The table lists the density of states near the Fermi level, formation energy and density of 11 crystals that contain sulfur. We calculate all values with PBE in CP2K.

```
crystal    structure  DOS within 0.2 eV of the Fermi level (states/eV per atom)  formation energy (eV/atom)  density (g/cm³)
CaOsS3        I4/mcm                                                      0.693                       -0.69             5.57
Cd2TeS        P4/mmm                                                      0.249                       -0.32             6.29
ZrMoS2          Pmm2                                                      0.595                       -0.97             6.40
LiZr2S4         C2/m                                                      0.337                       -1.62             3.62
Hf2InS3        P-3m1                                                      0.437                       -1.24             7.14
Ti2FeSeS3         Cm                                                      0.645                       -1.08             4.84
Ta3S4           C2/m                                                      0.416                       -0.99             9.15
TaNbS5            Pm                                                      0.572                       -0.63             4.17
Nb2S5           P2/m                                                      0.602                       -0.65             3.33
LaS        rock salt                                                      0.490                       -2.16             5.55
Pt2SeS         P-6m2                                                      0.574                        0.03            11.50
```

Pt2SeS has the highest formation energy in the table (0.03 eV/atom), and LaS has the lowest formation energy (-2.16 eV/atom). We find no clear trend linking the density to the formation energy across these crystals. CaOsS3 and LaS show that a similar density (5.57 g/cm³, 5.55 g/cm³) does not imply a similar formation energy (-0.69 eV/atom, -2.16 eV/atom).